This table collects the elastic constant C12 and maximum zone-centre phonon frequency without LO shift of 7 crystals that contain gallium. Each value was calculated in GPAW 26.7.0 with WC.

| crystal | structure | C12 (GPa) | max. phonon at Γ, no LO shift (cm⁻¹) |
|---|---|---|---|
| AlGaB2As4 | P-42m | 67 | 604.58 |
| GaP | wurtzite | 58 | 369.71 |
| GaAs | wurtzite | 47 | 268.03 |
| Ga5As4P | I-4 | 45 | 354.98 |
| LaAlGa | P-6m2 | 41 | 329.72 |
| GaBP2 | P-4m2 | 38 | 669.68 |
| GaAlSb2 | P-4m2 | 22 | 324.44 |

Knowing the maximum zone-centre phonon frequency without LO shift of a crystal in this table gives no clear indication of its elastic constant C12. Of the crystals in the table, 3 contain arsenic. Their mean elastic constant C12 is 53 GPa, against 40 GPa for the others. Although the maximum zone-centre phonon frequency without LO shift of LaAlGa (329.72 cm⁻¹) is close to that of GaAlSb2 (324.44 cm⁻¹), their elastic constant C12 differs clearly: 41 GPa against 22 GPa.